The values in the table are not measured but calculated: density and formation energy for 12 crystals of space group R3m, obtained with PBEsol in VASP 6.6.1.

```
crystal     density (g/cm³)  formation energy (eV/atom)
VPO3                    3.5                      -1.841
Na2Li2SeO               2.6                      -1.162
ScGaIn2N4               7.3                      -0.460
CuSiPS                  3.7                      -0.371
Co3Si2SeS               6.4                      -0.310
GeSn3Te3Se              6.3                      -0.256
HgPb3Te4                6.6                      -0.120
GaIn3N4                 6.7                      -0.115
B3Sb2N5                 6.1                      -0.047
Bi3Sb5                  8.1                       0.001
Bi4SbAs3                8.5                       0.009
Mn3Sn2IN                8.0                       0.048
```

Of the crystals in the table, Bi4SbAs3 has the highest density, 8.5 g/cm³, and Na2Li2SeO the lowest, 2.6 g/cm³. On the whole, a higher density goes with a higher formation energy in this table. Not every pair follows this. Although ScGaIn2N4 has a higher density than B3Sb2N5 (7.3 g/cm³ against 6.1 g/cm³), its formation energy is lower (-0.460 eV/atom against -0.047 eV/atom). A mean density of 7.6 g/cm³ is found for the 3 crystals that contain antimony, and one of 5.7 g/cm³ for the rest.